**Density and volume per atom computed for crystals that contain platinum**

For 11 crystals that contain platinum, density and volume per atom were computed at the PBE level with VASP, as listed below.

| crystal | density (g/cm³) | volume per atom (Å³) |
|---|---|---|
| PtF2 (I4_1/amd) | 9.04 | 14.28 |
| FePt (P4/mmm) | 14.88 | 14.00 |
| PtF2 (P4/mmm) | 8.31 | 15.52 |
| ScTl2PtN3 (P1) | 9.89 | 16.57 |
| TiPt3 (ReO3 type) | 10.03 | 26.20 |
| PtC (rock salt) | 15.39 | 11.17 |
| RbNaPt6 (P4/mmm) | 15.13 | 17.55 |
| Pt2Ir (F-43m) | 17.83 | 18.08 |
| Pt3P2 (P-3m1) | 13.33 | 16.12 |
| Al4Pt (P-6m2) | 5.80 | 17.35 |
| PtIrSi4 (F-43m) | 9.72 | 14.23 |

Sorting by volume per atom gives no recognizable pattern in density. Density equals the mean atomic mass divided by the volume per atom. With the mass in u and the volume in Å³, multiplying by 1.6605 gives g/cm³. The density ranges from 5.80 g/cm³ for Al4Pt to 17.83 g/cm³ for Pt2Ir. A pair close in volume per atom is PtF2 (I4_1/amd) and FePt (14.28 Å³, 14.00 Å³). Their densities are 9.04 g/cm³ and 14.88 g/cm³.